Calculated values of minimum optical phonon frequency and density of states near the Fermi level across crystals of space group Cmcm

The table below lists the calculated minimum optical phonon frequency and density of states near the Fermi level of 13 crystals of space group Cmcm. All values were obtained with r2SCAN in VASP.

| crystal | min. optical phonon at Γ (cm⁻¹) | DOS within 0.2 eV of the Fermi level (states/eV per atom) |
|---|---|---|
| ZrPb2 | 43 | 0.35 |
| MgAg | 44 | 0.29 |
| LaAu | 59 | 0.67 |
| ThAl | 84 | 0.94 |
| YbSi | 84 | 0.31 |
| YAg | 89 | 0.80 |
| MoSi2 | 148 | 0.35 |
| CaSi | 152 | 0.37 |
| ZrSi | 160 | 0.26 |
| NbSi | 187 | 0.51 |
| ScSi | 192 | 0.48 |
| TiSi | 194 | 0.35 |
| TiSi2 | 199 | 0.24 |

Among these crystals, ThAl has the highest density of states near the Fermi level at 0.94 states/eV per atom, while TiSi2 has the lowest at 0.24 states/eV per atom. Within this table, the density of states near the Fermi level and the minimum optical phonon frequency show no clear relation to each other. For the 8 crystals that contain silicon, the mean density of states near the Fermi level comes to 0.36 states/eV per atom, against 0.61 states/eV per atom for all others.